This table holds calculated volume per atom and band gap of 9 crystals of space group I4/mmm that contain oxygen. Method: PBEsol, program: unnamed code.

<table>
<tr><th>crystal</th><th>volume per atom (Å³)</th><th>band gap (eV)</th></tr>
<tr><td>Cu3O2</td><td>11.4</td><td>0.00</td></tr>
<tr><td>Sr4P2O</td><td>25.6</td><td>1.10</td></tr>
<tr><td>Ti4O3</td><td>10.4</td><td>0.00</td></tr>
<tr><td>O</td><td>12.3</td><td>0.00</td></tr>
<tr><td>SiO2</td><td>17.6</td><td>5.48</td></tr>
<tr><td>CsC2O2</td><td>13.6</td><td>0.00</td></tr>
<tr><td>Ti3O4</td><td>9.7</td><td>0.00</td></tr>
<tr><td>MgO2</td><td>9.4</td><td>0.00</td></tr>
<tr><td>K2NiO2</td><td>19.4</td><td>0.70</td></tr>
</table>

- Where the volume per atom is larger, the band gap is usually larger too.
- Sr4P2O does not fit this trend. Its volume per atom is larger than that of SiO2 (25.6 Å³ against 17.6 Å³), yet its band gap is smaller (1.10 eV against 5.48 eV).
- Of all crystals here, Sr4P2O has the largest volume per atom and MgO2 the smallest.